The table below lists the elastic constant C12, maximum zone-centre phonon frequency without LO shift and formation energy of 11 crystals that contain lanthanum, all calculated with PET-OMat-S in UPET.

| crystal | C12 (GPa) | max. phonon at Γ, no LO shift (cm⁻¹) | formation energy (eV/atom) |
|---|---|---|---|
| LaFe5 (P6/mmm) | 57 | 265.60 | 0.0587 |
| La3AlGe (Pm-3m) | 1 | 200.83 | -0.1058 |
| LaYCo6Sn4 (P6/mmm) | 58 | 280.77 | -0.1452 |
| LaNbC2 (R-3m) | 86 | 601.80 | -0.1547 |
| La2CuAg (P4/mmm) | 39 | 104.14 | -0.1977 |
| LaInAs (I4_1md) | 26 | 171.97 | -0.7312 |
| LiLa2NiSb4 (P-4m2) | 40 | 410.99 | -0.8260 |
| LaNiSb (half-Heusler) | 34 | 154.43 | -0.8547 |
| LaBi (rock salt) | 14 | 95.74 | -1.0329 |
| La2AsN (P3m1) | 50 | 409.35 | -1.0728 |
| La3MnBr3 (Pm-3m) | 17 | 157.59 | -1.1429 |

If you compare two crystals from the table, the one with the higher elastic constant C12 usually also has the higher maximum zone-centre phonon frequency without LO shift. Compare La2CuAg with La3AlGe. Although La2CuAg has a higher elastic constant C12 (39 GPa versus 1 GPa), its maximum zone-centre phonon frequency without LO shift is lower (104.14 cm⁻¹ versus 200.83 cm⁻¹). Another exception appears when LaFe5 is compared with LiLa2NiSb4. Although LaFe5 has the higher elastic constant C12 of the two (57 GPa versus 40 GPa), its maximum zone-centre phonon frequency without LO shift of 265.60 cm⁻¹ is lower than the value of 410.99 cm⁻¹ found for LiLa2NiSb4. Sorted from the highest elastic constant C12 to the lowest elastic constant C12, the list starts with LaNbC2 at 86 GPa and ends with La3AlGe at 1 GPa.